# Results for fluorine interstitials: maximum shift of a host atom and defect formation energy

Here the calculated maximum shift of a host atom and defect formation energy are shown for 9 fluorine interstitials. The values come from PET-MAD-S 1.6+D3(BJ) calculations carried out in UPET 0.3.1.

\begin{tabular}{lrrrr}
\hline
crystal & crystal structure & defect & max. shift of a host atom (Å) & defect formation energy (eV) \\
\hline
Zr2TiSe4S2 & P3m1 & F interstitial, cell of 37 atoms & 0.431 & -2.031 \\
Ga3Sb2As & I-4m2 & F interstitial, cell of 31 atoms & 0.179 & -2.190 \\
GeSn2Se6 & C2/m & F interstitial, cell of 28 atoms & 1.654 & -2.366 \\
Mo2SeS3 & P3m1 & F interstitial, cell of 25 atoms & 0.147 & -1.167 \\
Mo2TeSe2S & P3m1 & F interstitial, cell of 25 atoms & 0.309 & -1.166 \\
W2Se3S & P-6m2 & F interstitial, cell of 37 atoms & 0.139 & 0.371 \\
SiC & Cmmm & F interstitial, cell of 29 atoms & 0.367 & -2.029 \\
GaS & R-3m & F interstitial, +2.4\% biaxial strain in the (0001) plane, cell of 65 atoms & 0.696 & -3.059 \\
WMoS4 & R3m & F interstitial, cell of 25 atoms & 0.187 & -0.507 \\
\hline
\end{tabular}

The two ends of the defect formation energy column are the F interstitial in W2Se3S, whose value of 0.371 eV is the highest, and the F interstitial in GaS, whose value of -3.059 eV is the lowest. Across most of the table, the crystals with a larger maximum shift of a host atom are the ones with a lower defect formation energy.

This does not hold for the F interstitial in Mo2TeSe2S and the F interstitial in Ga3Sb2As. Although the F interstitial in Mo2TeSe2S has the larger maximum shift of a host atom of the two (0.309 Å against 0.179 Å), its defect formation energy is higher, at -1.166 eV against -2.190 eV. The F interstitial in WMoS4 and the F interstitial in Mo2SeS3 also depart from the tendency: the maximum shift of a host atom is larger for the F interstitial in WMoS4 (0.187 Å) than for the F interstitial in Mo2SeS3 (0.147 Å), whereas the defect formation energy is higher for the F interstitial in WMoS4 (-0.507 eV) than for the F interstitial in Mo2SeS3 (-1.167 eV). Among the crystals, 3 contain molybdenum. Their mean defect formation energy is -0.947 eV, compared with -1.884 eV for the remaining ones.

Each defect is treated as neutral, and its energy is taken with the pure elements as the source and destination of the exchanged atoms.